The table below covers 18 sheets that contain lead. For each one it gives the band gap and mean nearest-neighbour distance as I computed them with PBE in VASP.

```
crystal      band gap (eV)  mean nearest-neighbour distance (Å)
GePbTeC              0.000                               2.2885
TaPbPCl              0.000                               2.5609
NbPbPCl              0.000                               2.5604
Al2GePbI2            0.000                               2.8647
GePbSe2S2            0.000                               2.5598
VPbPCl               0.000                               2.4812
PbSbPCl              0.000                               2.7183
PbSb2Te4             0.769                               3.1089
Pb4S3O               0.909                               2.6115
GePb3Se4             0.935                               2.7988
Ge6Pb2Se5S3          0.981                               2.5486
Sr2Sn3PbO6           1.024                               2.3069
Ge3Pb5Se8            1.175                               2.6907
Pb2SO                1.287                               2.6234
SnPb3Se2S2           1.422                               2.7400
Pb4SO3               1.497                               2.4006
SnPbI4               2.114                               3.2343
Sn3PbO4              2.522                               2.2306
```

The mean nearest-neighbour distance tells you little about the band gap in this table. I don't see a consistent pattern. SnPbI4 has the largest mean nearest-neighbour distance in the table at 3.2343 Å, and Sn3PbO4 has the smallest mean nearest-neighbour distance at 2.2306 Å. PbSbPCl and SnPb3Se2S2 are a good example that a similar mean nearest-neighbour distance doesn't mean a similar band gap. The mean nearest-neighbour distance values are 2.7183 Å and 2.7400 Å, the band gap values 0.000 eV and 1.422 eV.